# Calculated values: change in volume per atom and distance to the site's neighbours of point defects in crystals that contain zirconium

Listed here are 17 point defects in crystals that contain zirconium together with their change in volume per atom and distance to the site's neighbours. All values were obtained from PET-OMAD-S calculations carried out in UPET.

| crystal | crystal structure | defect | change in volume (%) | mean distance to neighbours (Å) |
|---|---|---|---|---|
| Zr3Cu4Si2 | P-62m | 25% As | 0.5 | 2.499 |
| ZrTiAs2 | P-6m2 | P-doped, cell of 32 atoms | −0.5 | 2.688 |
| ZrNi2Si2 | I4/mmm | Hf-doped, cell of 25 atoms | −0.3 | 2.958 |
| Zr3Mo3Si2 | R32 | 12.5% Zn, −2% biaxial strain in the (0001) plane | 0.3 | 2.866 |
| Zr3N2 | R-3c | 8.33% Sn | 1.5 | 2.530 |
| ZrRuP | Pnma | 12.5% Hf | −0.2 | 2.836 |
| ZrCo2 | cubic Laves | 25% Nb | −1.7 | 2.815 |
| Zr4CN3 | R-3m | 16.7% S | 5.5 | 2.644 |
| ZrMoN2 | P-6m2 | B-doped, cell of 36 atoms | 0.6 | 2.270 |
| Zr2As3P | Pm | 6.25% Hf | −0.1 | 2.792 |
| Ba3Zr2O7 | I4/mmm | 7.14% Cl | 3.7 | 2.520 |
| Zr6NiTe2 | P-62m | 5.56% Hf | −0.1 | 2.566 |
| Zr5HfN6 | C2/m | 8.33% F | 1.1 | 2.408 |
| Zr5Ge3 | P6_3/mcm | Ti-doped, cell of 32 atoms | −0.7 | 3.198 |
| ZrTi3Si3Ge | Pm | 8.33% Sb, +2.4% biaxial strain in the (001) plane | 1.1 | 2.758 |
| Zr2Al4C5 | R-3m | 8.33% Cd | 1.8 | 2.261 |
| ZrCr2 | cubic Laves | W-doped, cell of 24 atoms | −1.7 | 2.899 |

Values of the distance to the site's neighbours extend from 3.198 Å in the case of Ti-doped Zr5Ge3 to 2.261 Å in the case of Zr2Al4C5 with 8.33% Cd. Across the table, the change in volume per atom is usually smaller where the distance to the site's neighbours is larger.

Compared with B-doped ZrMoN2, Zr4CN3 with 16.7% S has a larger distance to the site's neighbours (2.644 Å versus 2.270 Å) but a larger change in volume per atom (5.5 % versus 0.6 %), contrary to the general pattern. A similar distance to the site's neighbours, 2.499 Å for Zr3Cu4Si2 with 25% As and 2.520 Å for Ba3Zr2O7 with 7.14% Cl, does not imply a similar change in volume per atom here, since the values are 0.5 % and 3.7 %. Taken as a group, the 4 crystals that contain nitrogen average 2.463 Å in distance to the site's neighbours. The others average 2.743 Å.